Worked example: elastic constant C13, shear modulus and minimum optical phonon frequency of crystals of three elements

This table gives calculated values of elastic constant C13, shear modulus and minimum optical phonon frequency for 13 crystals of three elements. The calculations were done with PET-MAD-S 1.6 in UPET 0.3.1.

```
crystal            C13 (GPa)  shear modulus (GPa)  min. optical phonon at Γ (cm⁻¹)
ZnHg4Se5 (R3m)         33.60                   15                               18
SiSn3C (R3m)           28.56                   13                               22
ZrSi2C3 (P6_3mc)       77.35                   58                               27
W2MoN3 (P3m1)         254.82                   66                               30
Mg4TeSe3 (P3m1)        30.77                   16                               37
CuSbS2 (P3m1)          51.53                   24                               37
K4BrCl3 (R-3m)         13.00                   11                               54
LaTeF (P4/nmm)         54.76                   30                               63
Hf5GeN8 (R-3m)        136.01                   94                               74
NaSrSb (P-62m)         16.10                   23                               79
AlInO3 (P6_3/mmc)     139.23                   99                               97
Ta2NbW5 (I4/mmm)      140.83                   84                              114
Si4GeC5 (I-4)         123.51                  171                              279
```

The shear modulus and the elastic constant C13 tend to rise together in this table, although not without exception. Compared with W2MoN3, Si4GeC5 has the higher shear modulus (171 GPa against 66 GPa), yet its elastic constant C13 of 123.51 GPa is lower than the 254.82 GPa of W2MoN3. The same thing happens with NaSrSb and ZnHg4Se5. Although NaSrSb has a higher shear modulus than ZnHg4Se5 (23 GPa versus 15 GPa), its elastic constant C13 is lower (16.10 GPa versus 33.60 GPa).